Calculations with PBE in VASP provided the volume per atom and density of 6 crystals of space group P6_3mc, which are summarized in the table below. Unlike the other columns, the mean atomic mass is taken from the formula and not from the calculations.

| crystal | mean atomic mass (u) | volume per atom (Å³) | density (g/cm³) |
|---|---|---|---|
| BBi | 110 | 21.0 | 8.69 |
| SiC | 20 | 10.5 | 3.17 |
| CdHg2Te3 | 149 | 36.7 | 6.77 |
| Cd3Se2S | 88 | 28.6 | 5.10 |
| CdHg2Se3 | 125 | 30.5 | 6.82 |
| CdHg2S3 | 102 | 26.7 | 6.31 |

There is a general tendency for the mean atomic mass to be higher in crystals whose volume per atom is larger. Not every pair follows the rule. For Cd3Se2S the volume per atom is 28.6 Å³ and for BBi it is 21.0 Å³, yet the mean atomic mass of Cd3Se2S (88 u) is lower than that of BBi (110 u). The 3 crystals that contain mercury have a mean volume per atom of 31.3 Å³, the others one of 20.0 Å³. Of all entries, SiC shows the smallest volume per atom, 10.5 Å³, and CdHg2Te3 the largest, 36.7 Å³. Each step down the group in the series CdHg2S3 26.7 Å³, CdHg2Se3 30.5 Å³, CdHg2Te3 36.7 Å³ brings a higher value of the volume per atom.